# Lattice parameter a, density, formation energy and density of states near the Fermi level for crystals of space group I4/mmm that contain copper

For 7 crystals of space group I4/mmm that contain copper, the lattice parameter a, density, formation energy and density of states near the Fermi level were calculated in VASP at the r2SCAN-L level and are listed in the table.

```
crystal   a (Å)  density (g/cm³)  formation energy (eV/atom)  DOS within 0.2 eV of the Fermi level (states/eV per atom)
La2CuO4    4.00            6.694                       -2.85                                                       0.12
Lu2CuO4    3.82            9.552                       -2.83                                                       0.10
CaCu2Sn2   4.40            6.205                       -0.27                                                       0.35
AlCu3      3.64            7.393                       -0.18                                                       0.32
Cu3Pt      3.76           12.478                       -0.13                                                       0.34
Al2Cu      2.76            4.585                       -0.08                                                       0.34
NiCu3      3.60            9.064                        0.02                                                       0.46
```

Sorting by lattice parameter a roughly reverses the order by formation energy: a larger lattice parameter a mostly goes with a lower formation energy. CaCu2Sn2 and La2CuO4 break the pattern. CaCu2Sn2 has the larger lattice parameter a, 4.40 Å to 4.00 Å, but its formation energy is higher, -0.27 eV/atom to -2.85 eV/atom. Across the table the lattice parameter a ranges from 2.76 Å for Al2Cu to 4.40 Å for CaCu2Sn2.